Below are 18 crystals that contain scandium. For each one, the table gives bulk modulus and static permittivity. The values come from PBEsol calculations in VASP.

| crystal | structure | bulk modulus (GPa) | static relative permittivity |
|---|---|---|---|
| ScAl6GaN8 | F-43m | 190 | 9.47 |
| ScAl2GaN4 | Pm | 180 | 10.53 |
| Sc2AlN3 | Imm2 | 162 | 11.77 |
| ScAl2InO6 | P-3m1 | 202 | 13.25 |
| YScN2 | R3m | 131 | 13.31 |
| ScAlB2N4 | Pm | 219 | 14.04 |
| Sc2GaInO6 | R-3 | 146 | 14.17 |
| ScGaIn2O6 | P-6m2 | 174 | 14.65 |
| ScAuO2 | P6_3/mmc | 150 | 14.86 |
| ScInO3 | R32 | 176 | 16.37 |
| ScNO4 | I4_1/amd | 133 | 16.78 |
| YScAl2O6 | P-3m1 | 195 | 17.12 |
| YScN2 | P3m1 | 141 | 17.14 |
| YScTa2O8 | P1 | 129 | 23.24 |
| ScAlIn2N4 | Cm | 198 | 43.50 |
| Y2ScInN4 | R-3m | 181 | 52.07 |
| ScGa2In3N6 | C2/m | 196 | 54.68 |
| Sc5AlN6 | R32 | 174 | 110.99 |

The highest bulk modulus in the table belongs to ScAlB2N4. The lowest belongs to YScTa2O8. There is no clear link between static permittivity and bulk modulus in these data.